The table gives the formation energy and lattice parameter a calculated for 6 crystals of the WC type. The calculations were performed with VASP at the PBEsol level. No calculation is involved in the mean atomic mass, which is fixed by the formula of each compound.

| crystal | formation energy (eV/atom) | mean atomic mass (u) | a (Å) |
|---|---|---|---|
| YN | -1.41 | 51 | 3.32 |
| MgCd | -0.07 | 68 | 3.21 |
| HfC | -0.25 | 95 | 3.20 |
| ScN | -1.57 | 29 | 3.08 |
| BP | 0.78 | 21 | 2.98 |
| AlN | -0.75 | 20 | 2.82 |

- The lattice parameter a ranges from 2.82 Å for AlN to 3.32 Å for YN.
- A tendency for the mean atomic mass to be higher in crystals whose lattice parameter a is larger can be seen in the table.
- This tendency does not hold for YN and HfC. Although YN has the larger lattice parameter a of the two (3.32 Å against 3.20 Å), its mean atomic mass, 51 u, is lower than that of HfC, 95 u.